The elastic constant C44, shear modulus and elastic constant C12 of crystals that contain magnesium

Calculations with SevenNet-l3i5 in SevenNet provide the elastic constant C44, shear modulus and elastic constant C12 of 11 crystals that contain magnesium, which are set out in the table below.

<table>
<tr><th>crystal</th><th>C44 (GPa)</th><th>shear modulus (GPa)</th><th>C12 (GPa)</th></tr>
<tr><td>Mg2Zn2CdO5 (R3m)</td><td>27</td><td>34.4</td><td>85.7</td></tr>
<tr><td>CaMgGe (half-Heusler)</td><td>25</td><td>26.9</td><td>27.7</td></tr>
<tr><td>MgHg4Te4Se (I-4)</td><td>18</td><td>12.1</td><td>27.3</td></tr>
<tr><td>MgHg2S3 (P3m1)</td><td>13</td><td>14.9</td><td>39.5</td></tr>
<tr><td>SrMg2Bi2 (P-3m1)</td><td>14</td><td>11.5</td><td>26.4</td></tr>
<tr><td>Mg3ZnS4 (Pm-3m)</td><td>46</td><td>40.1</td><td>53.3</td></tr>
<tr><td>MgPbSeS (R3m)</td><td>30</td><td>26.3</td><td>37.8</td></tr>
<tr><td>Ca2MgTeO6 (Fm-3m)</td><td>74</td><td>80.1</td><td>68.9</td></tr>
<tr><td>Mg2Zn2AgAu (P-6m2)</td><td>6</td><td>10.3</td><td>94.5</td></tr>
<tr><td>Mg3Ni8Pd (P-4m2)</td><td>68</td><td>57.9</td><td>88.5</td></tr>
<tr><td>MgZn4Se5 (R3m)</td><td>16</td><td>18.7</td><td>40.1</td></tr>
</table>

There is a general tendency for the shear modulus to increase along with the elastic constant C44: a higher elastic constant C44 usually goes together with a higher shear modulus. The comparison between MgHg4Te4Se and MgHg2S3 does not fit this picture. The elastic constant C44 of MgHg4Te4Se is 18 GPa, higher than the 13 GPa of MgHg2S3, but the shear modulus of MgHg4Te4Se is lower, at 12.1 GPa compared with 14.9 GPa. Of all the crystals listed, Ca2MgTeO6 shows the highest shear modulus (80.1 GPa), while the lowest shear modulus belongs to Mg2Zn2AgAu (10.3 GPa).